Here we look at 9 films with (11-20) faces. For each one, PBEsol calculations in GPAW gave the surface energy and maximum atomic spin moment shown in the table.

```
crystal	crystal structure	film	surface energy (J/m²)	max. spin moment of an atom (μB)
Mn2Co2SiGe(11-20)	P-6m2	6.0 Å	2.184	2.655
Fe3Ge2(11-20)	P-6m2	7.9 Å	1.816	2.119
Al2Co(11-20)	CdI2 type	6.9 Å	1.778	1.112
MgFeO2(11-20)	R-3m	8.9 Å	1.635	3.550
Mn2BiAs(11-20)	P-6m2	7.6 Å	0.975	3.164
NaCrS2(11-20)	P-3m1	5.3 Å	0.848	2.691
MnPdTe2(11-20)	P-3m1	6.2 Å	0.617	3.392
MnCdTeSe(11-20)	R3m	6.5 Å	0.349	4.185
CrCdSe2(11-20)	R3m	4.2 Å	0.325	3.329
```

Start with the extremes: the maximum atomic spin moment is largest for MnCdTeSe(11-20), at 4.185 μB, and smallest for Al2Co(11-20), at 1.112 μB. There is a clear tendency in the table. Crystals whose maximum atomic spin moment is larger usually have a surface energy that is lower. Not every pair follows this. For Mn2Co2SiGe(11-20) and Al2Co(11-20) the maximum atomic spin moment is 2.655 μB and 1.112 μB, and the surface energy is 2.184 J/m² and 1.778 J/m², so Mn2Co2SiGe(11-20) has the larger maximum atomic spin moment but the higher surface energy. Mean maximum atomic spin moment: 3.349 μB for the 4 crystals that contain manganese, 2.560 μB for all others.